Calculated formation energy and volume per atom of crystals that contain platinum

The table below lists the formation energy and volume per atom of 9 crystals that contain platinum, as calculated with PBEsol in GPAW 26.7.0.

| crystal | structure | formation energy (eV/atom) | volume per atom (Å³) |
|---|---|---|---|
| CoPtSi2 | P4/mmm | -0.345 | 12.329 |
| NiPt | WC type | 0.005 | 13.088 |
| Pd2PtIrGe4 | Pm | -0.494 | 15.749 |
| Pd6Pt2SiGe7 | Cm | -0.537 | 15.757 |
| YPt4B | P6/mmm | -0.776 | 15.849 |
| ZrPtSi | Pnma | -1.228 | 16.083 |
| YAlPt | P-62m | -1.118 | 19.271 |
| La2AlPt3 | R-3m | -1.037 | 19.471 |
| BaSrAl2Pt2 | Pmm2 | -0.690 | 25.532 |

There is a tendency for volume per atom and formation energy to run in opposite directions: a larger volume per atom generally comes with a lower formation energy. Compare BaSrAl2Pt2 with ZrPtSi. The volume per atom of BaSrAl2Pt2 is 25.532 Å³, that of ZrPtSi 16.083 Å³, and yet the formation energy of BaSrAl2Pt2 (-0.690 eV/atom) is higher than that of ZrPtSi (-1.228 eV/atom). The volume per atom ranges from 12.329 Å³ for CoPtSi2 to 25.532 Å³ for BaSrAl2Pt2.